Calculated change in volume per atom and distance to the site's neighbours of point defects in crystals that contain sulfur

For 17 point defects in crystals that contain sulfur, the change in volume per atom and distance to the site's neighbours were calculated in the unnamed plane-wave code at the PBE+D3(BJ) level and are listed below.

<table>
<tr><th>crystal</th><th>crystal structure</th><th>defect</th><th>change in volume (%)</th><th>mean distance to neighbours (Å)</th></tr>
<tr><td>Ta2Mo2Te3S5</td><td>Cm</td><td>Cl-doped, cell of 24 atoms</td><td>0.680</td><td>2.52</td></tr>
<tr><td>TaMoS4</td><td>P-6m2</td><td>Br-doped, cell of 24 atoms</td><td>1.484</td><td>2.66</td></tr>
<tr><td>In8TeSe6S</td><td>Cm</td><td>12.5% Zn</td><td>−3.007</td><td>2.51</td></tr>
<tr><td>Ti3SeS5</td><td>P3m1</td><td>Br-doped, cell of 36 atoms</td><td>1.865</td><td>2.63</td></tr>
<tr><td>Hf3TiSe3S5</td><td>P3m1</td><td>Bi-doped, cell of 48 atoms</td><td>2.465</td><td>2.74</td></tr>
<tr><td>TaNb3Se4S4</td><td>P3m1</td><td>25% N</td><td>−4.132</td><td>2.08</td></tr>
<tr><td>SnS2</td><td>CdI2 type</td><td>N-doped, +1.6% biaxial strain in the (0001) plane, cell of 27 atoms</td><td>−1.104</td><td>2.22</td></tr>
<tr><td>NbWSeS3</td><td>P3m1</td><td>25% As</td><td>−0.607</td><td>2.56</td></tr>
<tr><td>MoSeS</td><td>R3m</td><td>11.1% Cl, −3% biaxial strain in the (0001) plane</td><td>0.367</td><td>2.45</td></tr>
<tr><td>NbMo3S8</td><td>Imm2</td><td>12.5% N</td><td>−1.411</td><td>2.00</td></tr>
<tr><td>In4TeSeS2</td><td>P3m1</td><td>P-doped, −1.5% biaxial strain in the (0001) plane, cell of 32 atoms</td><td>−1.666</td><td>2.50</td></tr>
<tr><td>Mo4SeS7</td><td>Cm</td><td>14.3% Cl</td><td>0.854</td><td>2.53</td></tr>
<tr><td>SnSeS</td><td>P-3m1</td><td>P-doped, −0.8% biaxial strain in the (0001) plane, cell of 24 atoms</td><td>−0.258</td><td>2.64</td></tr>
<tr><td>Ti2Se3S</td><td>P3m1</td><td>I-doped, cell of 24 atoms</td><td>3.408</td><td>2.78</td></tr>
<tr><td>GeSeS</td><td>P-3m1</td><td>4.17% In</td><td>0.643</td><td>2.69</td></tr>
<tr><td>W3MoS8</td><td>Imm2</td><td>Sb-doped, cell of 48 atoms</td><td>1.933</td><td>2.55</td></tr>
<tr><td>Ga8Te2Se3S3</td><td>P3m1</td><td>Si-doped, cell of 48 atoms</td><td>−0.324</td><td>2.55</td></tr>
</table>

Of all entries, I-doped Ti2Se3S has the largest change in volume per atom at 3.408 %, while TaNb3Se4S4 with 25% N has the smallest at −4.132 %. Crystals with a larger distance to the site's neighbours mostly have a larger change in volume per atom as well, though not in every case. Compare GeSeS with 4.17% In with Sb-doped W3MoS8. The distance to the site's neighbours of GeSeS with 4.17% In is larger (2.69 Å against 2.55 Å), yet its change in volume per atom (0.643 %) is smaller than that of Sb-doped W3MoS8 (1.933 %). With a distance to the site's neighbours of 2.51 Å for In8TeSe6S with 12.5% Zn and 2.53 Å for Mo4SeS7 with 14.3% Cl, the two are close in distance to the site's neighbours. Their changes in volume per atom, −3.007 % and 0.854 %, are not.